This table lists the electron affinity and minimum direct gap of 12 films with (100) faces. We calculate all values with HSE06@PBE in GPAW. The calculations start from structures already relaxed with PBEsol.

\begin{tabular}{lrrrr}
\hline
crystal & crystal structure & film & electron affinity (eV) & minimum direct gap (eV) \\
\hline
SrCa2F6(100) & I4/mmm & 7.8 Å & 0.89 & 7.6 \\
CaCdF4(100) & C2/m & 18.7 Å & 3.25 & 6.5 \\
Al2B3N5(100) & C2 & 12.5 Å & 1.56 & 5.0 \\
Nb2O5(100) & C2/m & 12.9 Å & 3.63 & 4.4 \\
Ag3PS4(100) & Pmn2\_1 & 7.5 Å & 3.22 & 3.3 \\
BaPbH2Cl2(100) & – & 9 Å, Pb at the surface & 2.52 & 3.0 \\
Rb2S3(100) & Cmc2\_1 & 3.7 Å & 2.59 & 2.7 \\
Zn5Te2Se3(100) & Imm2 & 6.2 Å & 3.45 & 2.7 \\
ZrGeO4(100) & Cmmm & 9.8 Å & 6.49 & 2.4 \\
Al2GaP3(100) & Imm2 & 7.7 Å & 4.03 & 2.4 \\
GeSnO4(100) & Cmmm & 12.9 Å & 7.00 & 2.4 \\
Zn5Te4Se(100) & I-4 & 18.9 Å & 3.73 & 2.0 \\
\hline
\end{tabular}

The minimum direct gap and the electron affinity tend to move in opposite directions: a larger minimum direct gap usually comes with a smaller electron affinity. Compare Nb2O5(100) with Rb2S3(100): Nb2O5(100) has a larger minimum direct gap (4.4 eV against 2.7 eV), and still its electron affinity is larger (3.63 eV against 2.59 eV). At 7.6 eV, the minimum direct gap of SrCa2F6(100) is the largest in the table. Zn5Te4Se(100) sits at the other end with 2.0 eV.